### Minimum optical phonon frequency and elastic constant C33 of crystals of three elements

This table holds calculated minimum optical phonon frequency and elastic constant C33 for 9 crystals of three elements. The method was PBEsol, run in Quantum ESPRESSO.

| crystal | structure | min. optical phonon at Γ (cm⁻¹) | C33 (GPa) |
|---|---|---|---|
| TiTaC2 | R-3m | 193.2 | 555.4 |
| TaWN | P3m1 | 81.6 | 452.5 |
| ScInO3 | R3m | 110.3 | 259.0 |
| Y3AlO6 | R3 | 160.0 | 179.6 |
| Ge2SeS | R-3m | −84.3 | 113.6 |
| La2Br3F3 | P-6 | 54.0 | 104.1 |
| CsInS2 | R-3m | 56.1 | 90.7 |
| BaAl2Te4 | I422 | 25.4 | 63.1 |
| KAu3Se2 | P-3m1 | 40.8 | 17.4 |

The elastic constant C33 ranges from 17.4 GPa for KAu3Se2 to 555.4 GPa for TiTaC2. Here elastic constant C33 and minimum optical phonon frequency mostly rise together. A higher elastic constant C33 usually comes with a higher minimum optical phonon frequency. TaWN is an exception. Its elastic constant C33 is higher than that of Y3AlO6 (452.5 GPa against 179.6 GPa). Yet its minimum optical phonon frequency is lower: 81.6 cm⁻¹ against 160.0 cm⁻¹. A word on the signs. The table lists imaginary frequencies as negative numbers. Any such value shows that this form of the structure is not stable.